## A table of point defects in crystals that contain mercury and their outward shift of the neighbours, maximum gap near the Fermi level, maximum shift of a host atom and defect formation energy

This table collects 9 point defects in crystals that contain mercury together with their outward shift of the neighbours, maximum gap near the Fermi level, maximum shift of a host atom and defect formation energy. The values come from calculations with PBEsol, run in GPAW.

| crystal | crystal structure | defect | mean outward shift of neighbours (Å) | max. gap near the Fermi level (eV) | max. shift of a host atom (Å) | defect formation energy (eV) |
|---|---|---|---|---|---|---|
| Zn2HgSeS2 | P3m1 | Zn vacancy (site 1 of 4), cell of 35 atoms | -0.148 | 0.303 | 0.6 | 2.969 |
| Zn2CdHgS4 | P3m1 | Cd-on-Hg antisite, cell of 32 atoms | -0.024 | 0.839 | 0.0 | -0.883 |
| CdHgSnS4 | I-4 | Sn-on-Hg antisite, cell of 35 atoms | 0.190 | 0.561 | 0.2 | 0.412 |
| Cu6Hg3As4S12 | R3 | As vacancy (site 2 of 2), cell of 24 atoms | -0.096 | 0.520 | 0.2 | 1.601 |
| CdHgTeSe | Pmm2 | Se vacancy, cell of 31 atoms | -0.085 | 0.625 | 0.9 | 2.143 |
| Zn2HgTe2Se | P3m1 | Zn vacancy (next to 3 Se and 1 Te), cell of 23 atoms | -0.066 | 0.549 | 0.2 | 1.848 |
| Cd4Hg2SeS5 | P3m1 | Cd vacancy (site 4 of 4), cell of 35 atoms | -0.109 | 0.377 | 0.3 | 3.675 |
| ZnHgSeS | R3m | S vacancy, cell of 27 atoms | -0.350 | 1.309 | 0.7 | 1.442 |
| Cd5HgS6 | Cm | S vacancy (site 3 of 6), cell of 23 atoms | -0.230 | 1.179 | 0.7 | 2.752 |

The largest maximum shift of a host atom belongs to the Se vacancy in CdHgTeSe (0.9 Å), and the smallest to the Cd-on-Hg antisite in Zn2CdHgS4 (0.0 Å). As a general tendency, the outward shift of the neighbours is smaller where the maximum shift of a host atom is larger. The Se vacancy in CdHgTeSe and the Zn vacancy in Zn2HgSeS2 go against this. With 0.9 Å, the Se vacancy in CdHgTeSe has the larger maximum shift of a host atom (for the Zn vacancy in Zn2HgSeS2 it is 0.6 Å), but the outward shift of the neighbours of the Se vacancy in CdHgTeSe, -0.085 Å, is larger than that of the Zn vacancy in Zn2HgSeS2, -0.148 Å. If you take only the 5 crystals that contain selenium, their maximum shift of a host atom averages 0.5 Å, compared with 0.3 Å for the rest. All defects here are neutral, and their energies are for atoms exchanged with the pure elements.